# Table of density of states near the Fermi level, work function and mean nearest-neighbour distance for films with (100) faces

The following table gives the density of states near the Fermi level, work function and mean nearest-neighbour distance for 10 films with (100) faces. The values are results of PBE calculations run in VASP 6.6.1.

```
crystal         crystal structure                    film  DOS within 0.2 eV of the Fermi level (states/eV per atom)  work function (eV)  mean nearest-neighbour distance (Å)
ZrPtSi2(100)               Pmn2_1                  12.3 Å                                                      0.342                4.15                               2.5554
WP2(100)                     C2/m                  11.2 Å                                                      0.463                4.68                               2.4213
BaNi2As2(100)              I4/mmm                   6.2 Å                                                      0.778                3.41                               2.5264
CsRb(100)                  P4/mmm                  10.4 Å                                                      1.099                2.09                               5.1752
CuAu3Sn4(100)                C2/m                  16.5 Å                                                      0.464                4.51                               2.7194
MgW(100)                     Cmmm                  11.8 Å                                                      0.792                3.61                               2.7019
CoNiSi4(100)                 C2/m                  18.7 Å                                                      0.208                4.90                               2.3027
AlNi3Si2(100)                   –  8 Å, Al at the surface                                                      0.573                4.16                               2.3035
LiNi2AgP2(100)                  –  8 Å, Ag at the surface                                                      0.672                4.93                               2.3123
ZrTiN(100)                 Pmn2_1                   4.8 Å                                                      1.019                3.37                               2.0293
```

- As a rule, though not without exceptions, a larger work function is accompanied by a lower density of states near the Fermi level.
- Against this tendency, LiNi2AgP2(100) has a larger work function than ZrPtSi2(100) (4.93 eV and 4.15 eV) but a higher density of states near the Fermi level (0.672 states/eV per atom and 0.342 states/eV per atom).
- Although the work function of CoNiSi4(100) (4.90 eV) is close to that of LiNi2AgP2(100) (4.93 eV), the two differ clearly in density of states near the Fermi level, with 0.208 states/eV per atom against 0.672 states/eV per atom.